Computed bulk modulus, Poisson's ratio, elastic constant C44 and longitudinal speed of sound for crystals that contain oxygen

The following table contains calculated bulk modulus, Poisson's ratio, elastic constant C44 and longitudinal speed of sound for 16 crystals that contain oxygen. The calculations were done with MACE-MPA-0 in MACE.

```
crystal            bulk modulus (GPa)  Poisson's ratio  C44 (GPa)  longitudinal speed of sound (km/s)
CaPt3PbO8 (R3m)                106.85           0.3759      18.25                                 4.1
La2FeBiO6 (R-3)                 93.47           0.3385      23.82                                 4.4
Sr3TiO5 (I4/mcm)                71.90           0.2812      36.05                                 5.1
RbNiP3O9 (R3)                   37.94           0.1906      34.92                                 5.2
Sc2PbB2O7 (R32)                 71.22           0.3895       8.87                                 5.2
Zn3CdO4 (P-4m2)                114.73           0.3712      46.32                                 5.2
Li2PtOsO6 (R-3)                137.75           0.2842      85.94                                 5.4
NaLiIr2O6 (R3)                 155.11           0.3335      81.92                                 5.4
Zn3TeO6 (R3)                   143.55           0.3770      27.02                                 5.6
GePbB2O6 (R-3)                 119.71           0.3038      40.14                                 5.7
GaCuO2 (P6_3/mmc)              131.00           0.3286      26.58                                 5.8
Li2ZrWO6 (R3)                  111.27           0.2310      79.07                                 6.1
Mg4GeSnO8 (P3m1)               102.86           0.3345      38.22                                 6.1
WTeO6 (P4mm)                   174.04           0.2353      65.68                                 7.3
SiGeO4 (I-4m2)                 179.12           0.2528     109.24                                 8.3
Sc2Al5InO12 (R3)               187.01           0.2696      95.66                                 8.5
```

- Crystals with a higher elastic constant C44 tend to have a higher bulk modulus as well, although the trend is not without exceptions.
- For Li2ZrWO6 and Zn3TeO6, the trend is reversed: Li2ZrWO6 has the higher elastic constant C44 of the two (79.07 GPa and 27.02 GPa), but the bulk modulus of Li2ZrWO6 (111.27 GPa) is lower than that of Zn3TeO6 (143.55 GPa).
- A similar departure occurs for RbNiP3O9 relative to CaPt3PbO8: the elastic constant C44 is higher for RbNiP3O9 (34.92 GPa versus 18.25 GPa), but the bulk modulus is lower for RbNiP3O9 (37.94 GPa versus 106.85 GPa).
- I obtain the highest elastic constant C44 for SiGeO4, with 109.24 GPa, and the lowest for Sc2PbB2O7, with 8.87 GPa.
- Of the crystals in the table, 3 contain lithium. Their mean elastic constant C44 is 82.31 GPa, while that of the others is 43.91 GPa.